Calculated density of states near the Fermi level, net spin moment per atom and degree of spin polarisation near the Fermi level for crystals that contain iron

Below are density of states near the Fermi level, net spin moment per atom and degree of spin polarisation near the Fermi level of 9 crystals that contain iron. None of the values is measured. They were computed in SIESTA 5.4.2 with RPBE. Structure relaxation used a different method: PBE.

```
crystal,structure,DOS within 0.2 eV of the Fermi level (states/eV per atom),net moment per atom (μB),degree of spin polarisation (%)
MnFe7N2,P4/mmm,0.797,2.1,59
FeCoNi3Pt3,P-4m2,1.148,1.0,72
FeNi3PdPt3,P-4m2,0.933,0.8,46
FeNiSi2O6,R-3,0.479,0.6,100
Sc2FeNiO6,R3,0.411,0.2,100
MnFeCo2Ni4,Pmm2,0.846,1.5,42
FeCo2Ni2,I4/mmm,1.092,1.5,71
FeCo2Pd2,I4/mmm,0.826,1.4,69
FeNiGe2O6,R-3,0.684,0.6,100
```

Sorting by degree of spin polarisation near the Fermi level roughly reverses the order by net spin moment per atom. The crystals with a higher degree of spin polarisation near the Fermi level mostly show a smaller net spin moment per atom. The trend fails for FeCo2Ni2 and FeNi3PdPt3. By degree of spin polarisation near the Fermi level, FeCo2Ni2 is ahead: 71 % against 46 %. By net spin moment per atom, the result is larger for FeCo2Ni2: 1.5 μB against 0.8 μB. Mean degree of spin polarisation near the Fermi level: 100 % for the 3 crystals that contain oxygen, 60 % for all others.